We report the calculated maximum atomic spin moment and maximum gap near the Fermi level of 10 point defects in crystals that contain oxygen. All values come from vdW-DF-C09 runs in SIESTA. The structures used here were obtained from an earlier relaxation with PBEsol.

\begin{tabular}{lrrrr}
\hline
crystal & crystal structure & defect & max. spin moment of an atom (μB) & max. gap near the Fermi level (eV) \\
\hline
ZrO2 & I4\_1/amd & Y-doped, cell of 30 atoms & 0.098 & 3.88 \\
SiO2 & P4\_12\_12 & 12.5\% B & 0.210 & 5.57 \\
Al2GaInO6 & R3 & Pb-doped, cell of 40 atoms & 0.247 & 1.55 \\
AlGaO3 & R32 & Pb-doped, cell of 40 atoms & 0.247 & 1.89 \\
TiO2 & P3\_121 & Cl-doped, cell of 27 atoms & 0.270 & 3.40 \\
Y2Si2O7 & C2/m & Sb-doped, cell of 33 atoms & 0.330 & 2.59 \\
Mg3CdO4 & Amm2 & Ag-doped, cell of 32 atoms & 0.355 & 1.14 \\
TiSiN2O & Cc & N vacancy (next to 2 Si and 1 Ti), cell of 29 atoms & 0.429 & 1.62 \\
MgZn3O4 & Pm & 12.5\% N & 0.515 & 1.10 \\
MnMoO4 & P2/c & Ga-doped, cell of 24 atoms & 4.069 & 0.22 \\
\hline
\end{tabular}

A larger maximum gap near the Fermi level mostly goes with a smaller maximum atomic spin moment. Sb-doped Y2Si2O7 departs from this trend: its maximum gap near the Fermi level of 2.59 eV exceeds the 1.55 eV of Pb-doped Al2GaInO6, yet its maximum atomic spin moment of 0.330 μB is larger than the 0.247 μB of Pb-doped Al2GaInO6. The maximum atomic spin moment spans from 0.098 μB for Y-doped ZrO2 to 4.069 μB for Ga-doped MnMoO4.